**Formation energy, effective hole mass and effective electron mass in a set of crystals of space group P3m1**

The table below lists the formation energy, effective hole mass and effective electron mass of 12 crystals of space group P3m1, all calculated with r2SCAN in GPAW.

```
crystal      formation energy (eV/atom)  hole mass (mₑ)  electron mass (mₑ)
Si7PbC8                           0.011           0.639                0.41
Si5SnC6                          -0.050           0.605                0.45
Al2GaSb2As                       -0.349           0.162                0.10
Zn3Te2Se                         -0.642           0.243                0.13
MgSnTeSe                         -0.645           0.155                0.15
Cd5HgSe3S3                       -0.690           0.273                0.10
Cd6TeSeS4                        -0.740           0.313                0.12
Ca2Mg4Bi3Sb                      -0.750           0.198                0.31
Zn2BeSeS2                        -0.961           0.395                0.21
Mg2Cd4Se3S3                      -1.039           0.488                0.17
Mg3Zn3TeS5                       -1.219           0.332                0.23
YScGaN3                          -1.367           0.665                0.38
```

The formation energy ranges from -1.367 eV/atom for YScGaN3 up to 0.011 eV/atom for Si7PbC8. For these crystals, the effective hole mass does not follow the formation energy in any obvious way. For the 5 crystals in the table that contain sulfur, the mean formation energy comes to -0.930 eV/atom. For all the others it is -0.542 eV/atom.